# Notes on effective electron mass and minimum direct gap of crystals that contain germanium

I ran PBE+D3 calculations in VASP 6.6.1 for 8 crystals that contain germanium and collected their effective electron mass and minimum direct gap in the table below. The geometries come from an earlier relaxation with PBE.

```
crystal	structure	electron mass (mₑ)	minimum direct gap (eV)
Cd2GeSnO6	R3	0.14	0.66
Mg2GeSnO6	R3	0.31	2.51
In2Ge2O7	C2/m	0.22	1.74
Zn2GeSnO6	R3	0.19	1.20
BaGeO3	R32	0.38	1.14
Si3Ge3N8	Pm	0.36	3.01
PbGeO3	R32	0.56	0.99
Ge2Se3S	C2	1.06	1.85
```

There is no clear tendency linking effective electron mass and minimum direct gap among these entries. I get the largest minimum direct gap for Si3Ge3N8, at 3.01 eV, and the smallest minimum direct gap for Cd2GeSnO6, at 0.66 eV.